Crystals that contain niobium: volume per atom, density and formation energy

Here we list 8 crystals that contain niobium together with their volume per atom, density and formation energy. The values are results of r2SCAN calculations that we run in the unnamed plane-wave code. The column for mean atomic mass comes from the formula alone.

\begin{tabular}{lrrrrr}
\hline
crystal & structure & volume per atom (Å³) & density (g/cm³) & mean atomic mass (u) & formation energy (eV/atom) \\
\hline
Ti3NbO8 & P2/m & 10.76 & 4.69 & 30 & -3.1856 \\
Ta2Nb2CN3 & P3m1 & 11.03 & 11.32 & 75 & -0.9822 \\
Nb2CN & Pmmn & 11.05 & 7.96 & 53 & -0.9329 \\
TiNbO4 & Cmmm & 11.11 & 5.10 & 34 & -3.0411 \\
Mg2HfNbO6 & P4/mmm & 12.94 & 5.34 & 42 & -2.5612 \\
Nb2AlC & R3m & 14.55 & 6.41 & 56 & -0.6177 \\
NbAl6Mo & P4/mmm & 15.31 & 4.75 & 44 & -0.3953 \\
LiZrNbAg & Pmm2 & 18.10 & 6.86 & 75 & 0.2297 \\
\hline
\end{tabular}

LiZrNbAg shows the largest volume per atom in the table, at 18.10 Å³, while Ti3NbO8 has the smallest, at 10.76 Å³. As a rule, where the formation energy is higher, the volume per atom is larger too. The tendency does not hold for Ta2Nb2CN3 and TiNbO4. With −0.9822 eV/atom against −3.0411 eV/atom, Ta2Nb2CN3 has the higher formation energy, yet its volume per atom (11.03 Å³) is smaller than that of TiNbO4 (11.11 Å³). A mean volume per atom of 11.60 Å³ holds for the 3 crystals that contain oxygen, against 14.01 Å³ for the remaining ones.